Crystals that contain phosphorus compared by density and estimated Vickers hardness

For 15 crystals that contain phosphorus we have calculated the density and estimated Vickers hardness with r2SCAN, using VASP, and the results are collected in the following table. We should add that the mean atomic mass does not come from the calculations, since it is fixed by the chemical formula alone.

```
crystal       structure  density (g/cm³)  estimated Vickers hardness (GPa)  mean atomic mass (u)
AlGaPN             Pmm2            3.890                              11.3                    35
Al4Sb3P            Pmm2            3.877                               5.5                    63
Al2Ga2Sb2AsP         Pm            4.458                               6.0                    68
In4Sb3P            Pmm2            5.437                               3.7                   107
AlGaPN           Pmn2_1            3.857                              10.0                    35
In3SbP2            P3m1            5.085                               4.3                    88
In4As3P            Pmm2            5.347                               4.6                    89
AlIn2AsP2            Cm            4.424                               5.7                    66
Al2PN            Pmc2_1            2.793                              11.2                    25
InP            wurtzite            4.707                               5.2                    73
AlGaSbP              Pm            4.212                               5.9                    62
Ga2InP3            P3m1            4.368                               7.2                    58
Ga2InP3           I-4m2            4.373                               7.1                    58
GaIn2AsP2         I-4m2            4.896                               5.6                    73
In2SbP            P-4m2            5.251                               4.0                    96
```

- The estimated Vickers hardness ranges from 3.7 GPa for In4Sb3P up to 11.3 GPa for AlGaPN (Pmm2).
- We can see a general tendency here: where the mean atomic mass is higher, the estimated Vickers hardness is mostly lower.
- Looking closely, Al2Ga2Sb2AsP and Al4Sb3P do not fit the pattern. The mean atomic mass is 68 u for Al2Ga2Sb2AsP and 63 u for Al4Sb3P, while the estimated Vickers hardness is 6.0 GPa for Al2Ga2Sb2AsP and 5.5 GPa for Al4Sb3P, so the estimated Vickers hardness of Al2Ga2Sb2AsP is higher.
- Averaging over the 3 crystals that contain nitrogen, we obtain an estimated Vickers hardness of 10.8 GPa, whereas the rest of the table gives 5.4 GPa.